Using VASP 6.6.1 and rSCAN, the lattice parameter c, mean nearest-neighbour distance, effective electron mass and lattice parameter b were calculated for 7 crystals of space group P2, as listed in the table below.

```
crystal    c (Å)  mean nearest-neighbour distance (Å)  electron mass (mₑ)  b (Å)
MgZnW2O8    4.92                                 1.87                1.73  5.690
LuScTa2O8   5.17                                 1.96                1.76  5.710
GeSn3O8     5.12                                 1.96                0.21  5.632
ScTa2AlO8   5.00                                 1.93                1.83  5.591
MgZnTe2O8   5.03                                 1.91                0.32  5.609
LaScTa2O8   5.28                                 1.98                2.36  5.711
MgZnMo2O8   4.88                                 1.85                1.45  5.700
```

The lattice parameter c ranges from 4.88 Å for MgZnMo2O8 up to 5.28 Å for LaScTa2O8. In general, where the lattice parameter c is larger, the mean nearest-neighbour distance is larger too, with some exceptions.

MgZnTe2O8 and ScTa2AlO8 go against this: MgZnTe2O8 has a lattice parameter c of 5.03 Å and ScTa2AlO8 one of 5.00 Å, but the mean nearest-neighbour distance is 1.91 Å for MgZnTe2O8 and 1.93 Å for ScTa2AlO8, so that of MgZnTe2O8 is smaller. For the 3 crystals that contain zinc, the mean lattice parameter c is 4.94 Å, while the other crystals average 5.14 Å.

Calculations of this type leave open whether every one of these crystals can be made, and some have only ever existed on paper.